Using optB88-vdW as implemented in SIESTA, the formation energy, density and volume per atom were calculated for 13 crystals that contain lead. The results are shown below. The mean atomic mass in the table is simply derived from the formula of each crystal.

| crystal | structure | mean atomic mass (u) | formation energy (eV/atom) | density (g/cm³) | volume per atom (Å³) |
|---|---|---|---|---|---|
| SiPbC2 | R3m | 65 | 0.821 | 7.310 | 14.7 |
| PtPb | P6/mmm | 201 | 0.002 | 13.598 | 24.6 |
| Si3Pb | Fmm2 | 73 | 0.375 | 4.472 | 27.1 |
| SrYPb6 | Fm-3m | 177 | -0.372 | 9.562 | 30.8 |
| Ti2SnPb3O9 | P4/mmm | 65 | -2.272 | 8.279 | 13.1 |
| PbTe | rock salt | 167 | -0.447 | 7.770 | 35.8 |
| ZnPb2Se3 | I4/mmm | 119 | -0.539 | 7.320 | 27.1 |
| AlCu6Pb | Pmm2 | 77 | 0.042 | 8.989 | 14.2 |
| PbO | P4/nmm | 112 | -1.256 | 8.635 | 21.5 |
| HgPbS2 | P3m1 | 118 | -0.423 | 6.214 | 31.5 |
| Pb2SeS | R-3m | 131 | -0.728 | 7.609 | 28.7 |
| PdPb2 | I4/mmm | 174 | -0.145 | 11.283 | 25.5 |
| PbTe | NiAs type | 167 | -0.408 | 7.644 | 36.4 |

Knowing the formation energy of a crystal here tells us little about its volume per atom. Of the crystals in the table, SiPbC2 has the highest formation energy, 0.821 eV/atom, and Ti2SnPb3O9 the lowest, -2.272 eV/atom.